This data set lists the formation energy, mean nearest-neighbour distance and lattice parameter c of 7 crystals of space group P4/nmm that contain silicon. All values were calculated with optB88-vdW in CP2K.

| crystal | formation energy (eV/atom) | mean nearest-neighbour distance (Å) | c (Å) |
|---|---|---|---|
| ZrSiS | -1.36 | 2.6207 | 8.1168 |
| SrSiN2 | -1.07 | 1.9952 | 7.6511 |
| ZrSiTe | -0.78 | 2.8079 | 10.0687 |
| ZrTaSi | -0.66 | 2.7546 | 7.4523 |
| HfTaSi | -0.60 | 2.7260 | 7.3596 |
| TiTaSi | -0.45 | 2.6060 | 7.1145 |
| TaVSi | -0.13 | 2.5082 | 6.8832 |

The values of lattice parameter c span from 6.8832 Å (TaVSi) up to 10.0687 Å (ZrSiTe). On the whole, formation energy and lattice parameter c move in opposite directions: where the formation energy is higher, the lattice parameter c tends to be smaller. ZrSiTe and ZrSiS go against this tendency. The formation energy of ZrSiTe is higher (-0.78 eV/atom compared with -1.36 eV/atom), but its lattice parameter c, at 10.0687 Å, is larger than the 8.1168 Å of ZrSiS.